Using CP2K at the PBE+D3(BJ) level, we have calculated the transverse speed of sound and minimum optical phonon frequency of 8 crystals that contain arsenic. The results are collected in the table below.

| crystal | structure | transverse speed of sound (km/s) | min. optical phonon at Γ (cm⁻¹) |
|---|---|---|---|
| Al2GaSb2As | P3m1 | 2.588 | 45.4 |
| Al2SbAs | P3m1 | 2.899 | 53.9 |
| Al4As3P | P-4m2 | 3.561 | 83.4 |
| Al3As2P | P3m1 | 3.643 | 67.2 |
| Al3AsP2 | P3m1 | 4.031 | 77.7 |
| Al4AsP3 | R3m | 4.130 | 69.5 |
| Al4AsP3 | P-43m | 4.146 | 118.1 |
| B2SbAs | P-4m2 | 4.252 | 155.9 |

The highest transverse speed of sound in the table belongs to B2SbAs (4.252 km/s), and the lowest to Al2GaSb2As (2.588 km/s). On the whole, the data show a positive tendency, with a higher transverse speed of sound mostly found alongside a higher minimum optical phonon frequency. Al4As3P and Al4AsP3 (R3m) run counter to this tendency. The minimum optical phonon frequency of Al4As3P (83.4 cm⁻¹) exceeds that of Al4AsP3 (R3m) (69.5 cm⁻¹), whereas the transverse speed of sound of Al4As3P (3.561 km/s) is lower than that of Al4AsP3 (R3m) (4.130 km/s). The mean transverse speed of sound is 3.902 km/s for the 5 crystals that contain phosphorus and 3.246 km/s for all others.